Listed here are 9 sheets that contain tin together with their band gap, ionisation energy and layer spacing. All values were obtained from PBE+D3(BJ) calculations carried out in the unnamed plane-wave code.

```
crystal                              form  band gap (eV)  ionisation energy (eV)  layer spacing (Å)
Zr2TiSnN4Cl4                     2 layers          1.347                   6.614              8.046
GeSn2Se6                         2 layers          0.353                   5.793              6.003
SnSe2                            2 layers          0.652                   5.928              5.999
ZrHfSn2S8                        2 layers          1.233                   6.575              5.830
SnS2          parallel, S over a deeper S          1.515                   6.736              5.825
TiPtSnSe6                        2 layers          0.476                   5.337              5.810
TiSn3SeS7                        2 layers          0.521                   6.414              5.809
ZrSnS4                           2 layers          0.214                   6.562              5.790
SnO                              3 layers          0.508                   4.288              4.793
```

Of the crystals listed, SnS2 has the largest band gap, at 1.515 eV, and ZrSnS4 has the smallest, at 0.214 eV. As a rule, though with some exceptions, the band gap is larger for crystals whose ionisation energy is higher. The tendency does not hold for ZrSnS4 and SnO: ZrSnS4 has the higher ionisation energy of the two, 6.562 eV against 4.288 eV, but its band gap, 0.214 eV, is smaller than that of SnO, 0.508 eV.